# A table of crystals of two elements and their formation energy, density, bulk modulus and Young's modulus

We calculated the formation energy, density, bulk modulus and Young's modulus of 10 crystals of two elements. The method was SevenNet-l3i5, and the program was SevenNet. The results fill the table below.

| crystal | structure | formation energy (eV/atom) | density (g/cm³) | bulk modulus (GPa) | Young's modulus (GPa) |
|---|---|---|---|---|---|
| SiO2 | P3_121 | -2.7921 | 2.479 | 30.7 | 85 |
| ZnTe | zinc blende | -0.4867 | 5.415 | 45.4 | 51 |
| FeSi | NiAs type | -0.4088 | 6.202 | 224.9 | 220 |
| Cr3Si | Fm-3m | -0.2743 | 6.569 | 220.1 | 153 |
| V2Mn | CdI2 type | -0.1377 | 6.884 | 175.2 | 166 |
| VPd3 | Cu3Au type | -0.2291 | 10.313 | 178.5 | 177 |
| Ag3Pt | Cu3Au type | 0.0127 | 12.470 | 124.2 | 108 |
| Co2Ir | Immm | 0.0253 | 14.245 | 224.8 | 302 |
| CuIr | R-3m | 0.1260 | 15.589 | 244.2 | 204 |
| VIr3 | Cu3Au type | -0.4561 | 18.405 | 319.3 | 396 |

At the top for Young's modulus stands VIr3, with 396 GPa. At the bottom stands ZnTe, with 51 GPa. Sort the crystals by Young's modulus, and the bulk modulus mostly climbs along with it. Co2Ir and CuIr go against the trend. The Young's modulus is 302 GPa for Co2Ir and 204 GPa for CuIr. But the bulk modulus is 224.8 GPa for Co2Ir and 244.2 GPa for CuIr, so it is lower for Co2Ir. Split the table in two. The 3 crystals that contain iridium average 301 GPa in Young's modulus, the rest 137 GPa.